## Crystals that contain cadmium and their mean nearest-neighbour distance, shear modulus and bulk modulus

The table below holds 14 crystals that contain cadmium. Its columns give the mean nearest-neighbour distance, shear modulus and bulk modulus. The values come from calculations with PBE+D3 in SIESTA.

```
crystal     structure  mean nearest-neighbour distance (Å)  shear modulus (GPa)  bulk modulus (GPa)
Na6CdI8         Fm-3m                               3.1224                  9.1               15.54
Na6CdBr8        Fm-3m                               2.9017                 10.5               18.24
CdTe         wurtzite                               2.8310                  9.3               38.29
HgCdTe2         P-4m2                               2.8150                 14.4               51.17
Ga2CdTe4          I-4                               2.6952                 15.7               28.39
CaCdCl4          C2/m                               2.6917                 10.2               21.09
Cd2SeS            R3m                               2.5696                 14.8               56.97
CdHgS2          P-4m2                               2.5305                 14.2               69.20
Mg2CdHg2S5      I-4m2                               2.5029                 14.3               59.28
Ga2CdSe4          I-4                               2.4890                 18.8               37.14
ZnCdSeS          P3m1                               2.4446                 19.0               65.80
Ga2CdS4           I-4                               2.3523                 22.0               42.39
CdSnO3            R32                               2.1495                 49.5              139.67
Zn3CdO4          P3m1                               2.0068                 29.5              114.15
```

- The shear modulus and the mean nearest-neighbour distance tend to move in opposite directions. A higher shear modulus mostly comes with a smaller mean nearest-neighbour distance.
- Ga2CdTe4 and CdHgS2 do not fit the tendency. Ga2CdTe4 has a higher shear modulus (15.7 GPa, against 14.2 GPa for CdHgS2). Its mean nearest-neighbour distance is larger all the same (2.6952 Å, against 2.5305 Å).
- Na6CdI8 has the largest mean nearest-neighbour distance here, 3.1224 Å. Zn3CdO4 has the smallest, 2.0068 Å.
- In Ga2CdS4 2.3523 Å, Ga2CdSe4 2.4890 Å, Ga2CdTe4 2.6952 Å, one element moves down its group. At each step the mean nearest-neighbour distance increases.